The minimum direct gap and volume per atom in this table rest on calculations with RPBE in GPAW and cover 6 elemental crystals.

```
crystal  structure  minimum direct gap (eV)  volume per atom (Å³)
Si        P4_32_12                     1.42                18.787
C          diamond                     5.55                 5.778
Ge        P4_32_12                     0.23                22.268
Si         diamond                     2.55                20.873
Si            Cmcm                     0.67                22.465
C         P6_3/mmc                     4.95                 5.793
```

The volume per atom and the minimum direct gap mostly run in opposite directions: a larger volume per atom usually comes with a smaller minimum direct gap. Compared with Si (P4_32_12), Si (diamond) has a larger volume per atom (20.873 Å³ against 18.787 Å³) and still a minimum direct gap that is larger (2.55 eV against 1.42 eV).

RPBE tends to give slightly larger volumes than measurement, and correspondingly slightly lower densities.